**Bulk modulus, longitudinal speed of sound and mean nearest-neighbour distance for crystals that contain aluminium**

For each of 12 crystals that contain aluminium, the file records the bulk modulus, longitudinal speed of sound and mean nearest-neighbour distance as calculated with PET-OMat-S+D3(BJ) using UPET 0.3.1.

| crystal | bulk modulus (GPa) | longitudinal speed of sound (km/s) | mean nearest-neighbour distance (Å) |
|---|---|---|---|
| ScAl2Ga2N5 (P1) | 221 | 8.814 | 2.038 |
| Y2ScAlN4 (P2/m) | 183 | 8.019 | 2.244 |
| AlP (zinc blende) | 88 | 7.985 | 2.361 |
| Al2Ga9InN12 (P31m) | 175 | 7.455 | 1.941 |
| AlGa2P2N (Cm) | 100 | 6.706 | 2.079 |
| Al3As2P (P6_3mc) | 78 | 6.338 | 2.407 |
| AlGa2AsP2 (Cm) | 78 | 5.903 | 2.372 |
| Al5Ga3Sb7As (P1) | 54 | 4.483 | 2.603 |
| AlGa2Sb2As (Imm2) | 56 | 4.439 | 2.569 |
| MgZn2Al3Sb3Te3 (Cm) | 49 | 4.146 | 2.651 |
| Al3In3Bi3As2P (Cm) | 49 | 3.751 | 2.538 |
| K2AlInTe4 (I-42m) | 21 | 2.847 | 2.909 |

In most cases, the entries with a larger mean nearest-neighbour distance are those with a lower bulk modulus. One counter-example is Al5Ga3Sb7As, whose mean nearest-neighbour distance of 2.603 Å is larger than the 2.538 Å of Al3In3Bi3As2P. Even so, its bulk modulus is higher, at 54 GPa compared with 49 GPa. At 2.909 Å, the mean nearest-neighbour distance of K2AlInTe4 is the largest in the table, whereas that of Al2Ga9InN12, at 1.941 Å, is the smallest.